Crystals that contain tellurium: calculated volume per atom, shear modulus, elastic constant C12 and formation energy

Below are calculated values of the volume per atom, shear modulus, elastic constant C12 and formation energy for 9 crystals that contain tellurium, obtained with r2SCAN in the unnamed code.

```
crystal             volume per atom (Å³)  shear modulus (GPa)  C12 (GPa)  formation energy (eV/atom)
ZnTe (zinc blende)                28.563                25.23         39                     -0.5648
PdTe2 (Pa-3)                      24.744                24.62         60                     -0.2970
Cu2HgSiTe4 (I-42m)                28.009                24.03         43                     -0.1504
Zn5CdTe5S (P3m1)                  28.081                21.80         37                     -0.5725
Zn3CdTe3Se (P3m1)                 28.674                21.15         36                     -0.5785
Zn2CdTe3 (P6_3mc)                 30.736                19.74         33                     -0.5402
InAuTe2 (I-42d)                   33.362                16.23         42                     -0.2953
MgHgTe2 (R3m)                     34.618                13.53         31                     -0.6195
Li3TlTe3 (Pm-3m)                  30.876                11.23         15                     -0.6076
```

The elastic constant C12 tends to follow the formation energy, being higher for most crystals whose formation energy is higher. A counterexample is Zn2CdTe3, whose formation energy (-0.5402 eV/atom) is higher than that of Zn5CdTe5S (-0.5725 eV/atom) but whose elastic constant C12 (33 GPa) is lower than the value for Zn5CdTe5S (37 GPa). The elastic constant C12 is highest for PdTe2 (60 GPa) and lowest for Li3TlTe3 (15 GPa).